## Calculated maximum gap near the Fermi level, maximum shift of a host atom, defect formation energy and outward shift of the neighbours of point defects in crystals that contain tin

The table below lists the maximum gap near the Fermi level, maximum shift of a host atom, defect formation energy and outward shift of the neighbours of 7 point defects in crystals that contain tin. All values were calculated with PBE in Quantum ESPRESSO.

| crystal | crystal structure | defect | max. gap near the Fermi level (eV) | max. shift of a host atom (Å) | defect formation energy (eV) | mean outward shift of neighbours (Å) |
|---|---|---|---|---|---|---|
| ZrTiPt2Sn2 | R3m | Pt-on-Ti antisite, cell of 24 atoms | 0.439 | 0.06 | 3.32 | 0.06 |
| HfSn3O8 | Cmmm | Hf-on-Sn antisite (site 2 of 2), cell of 24 atoms | 1.962 | 0.01 | -5.81 | 0.00 |
| Sn3N4 | Fd-3m | N vacancy, cell of 27 atoms | 0.277 | 0.15 | 1.41 | 0.00 |
| GeSn3O8 | Immm | O vacancy (site 2 of 3), cell of 23 atoms | 0.889 | 0.58 | 3.69 | -0.02 |
| TiSn3S8 | R-3m | Sn vacancy, cell of 23 atoms | 0.770 | 0.90 | 1.76 | -0.15 |
| Si3Sn | R3m | Si-on-Sn antisite, cell of 28 atoms | 0.335 | 0.18 | 0.09 | -0.18 |
| Si14GeSn | P-42m | Ge-on-Si antisite (site 3 of 5), cell of 32 atoms | 0.337 | 0.04 | 0.02 | 0.04 |

- Looking down the table, one sees that the outward shift of the neighbours mostly runs opposite to the maximum shift of a host atom: crystals with a larger maximum shift of a host atom usually have a smaller outward shift of the neighbours.
- The trend does not hold for the Pt-on-Ti antisite in ZrTiPt2Sn2 and the Hf-on-Sn antisite in HfSn3O8. Although the Pt-on-Ti antisite in ZrTiPt2Sn2 has the larger maximum shift of a host atom of the two (0.06 Å against 0.01 Å), its outward shift of the neighbours is larger than that of the Hf-on-Sn antisite in HfSn3O8 (0.06 Å against 0.00 Å).
- At the two ends of the range in outward shift of the neighbours are the Pt-on-Ti antisite in ZrTiPt2Sn2, with 0.06 Å, and the Si-on-Sn antisite in Si3Sn, with -0.18 Å.

The energies listed are for neutral defects, where atoms are exchanged with the pure elements.